# Crystals that contain silicon: calculated density, mean nearest-neighbour distance and formation energy

All values of density, mean nearest-neighbour distance and formation energy in the table refer to 9 crystals that contain silicon and were computed with MACE at the MACE-MPA-0 level.

| crystal | density (g/cm³) | mean nearest-neighbour distance (Å) | formation energy (eV/atom) |
|---|---|---|---|
| Si3Sn (P-4m2) | 3.514 | 2.4561 | 0.1148 |
| HfSi3O8 (P2/m) | 5.960 | 1.8221 | -2.9008 |
| CoPdIr2Si8 (Cmmm) | 7.106 | 2.3807 | -0.4178 |
| Ge2SiN4 (P2_1/m) | 4.561 | 1.7867 | -0.4617 |
| NbWSi2 (Pmc2_1) | 9.310 | 2.5045 | -0.2393 |
| PdPt3Si8 (C2/m) | 7.787 | 2.4002 | -0.4171 |
| CaMgSiCO6 (R3) | 2.771 | 1.5954 | -2.5113 |
| SiSn3C4 (P-43m) | 6.072 | 2.0326 | 0.4981 |
| Ti3Ir3Si2Ge (P-6) | 10.601 | 2.5106 | -0.8759 |

The density and the mean nearest-neighbour distance tend to increase together, so that crystals whose density is higher mostly show a larger mean nearest-neighbour distance. This trend does not hold for every pair, however. Of SiSn3C4 and Si3Sn, SiSn3C4 has the higher density (6.072 g/cm³ against 3.514 g/cm³), yet its mean nearest-neighbour distance (2.0326 Å) is smaller than that of Si3Sn (2.4561 Å).